The table lists formation energy, density of states near the Fermi level and mean nearest-neighbour distance for 6 crystals of space group P-6m2 that contain ruthenium, calculated with PBEsol in VASP.

| crystal | formation energy (eV/atom) | DOS within 0.2 eV of the Fermi level (states/eV per atom) | mean nearest-neighbour distance (Å) |
|---|---|---|---|
| TiRu6Mo | -0.1169 | 1.26 | 2.655 |
| Ru2CO | 0.1662 | 0.89 | 2.094 |
| RhRu7 | -0.0060 | 0.81 | 2.625 |
| AlRu7 | -0.0833 | 0.77 | 2.615 |
| Al5CuRu4 | -0.3868 | 0.49 | 2.540 |
| Ta4RuN5 | -0.9045 | 0.40 | 2.173 |

The highest density of states near the Fermi level in the table belongs to TiRu6Mo (1.26 states/eV per atom), the lowest density of states near the Fermi level to Ta4RuN5 (0.40 states/eV per atom). Where the formation energy is higher, the density of states near the Fermi level is mostly higher as well. Against the trend, RhRu7, although its formation energy (-0.0060 eV/atom) is higher than that of TiRu6Mo (-0.1169 eV/atom), has a density of states near the Fermi level of 0.81 states/eV per atom, which is lower than the 1.26 states/eV per atom of TiRu6Mo.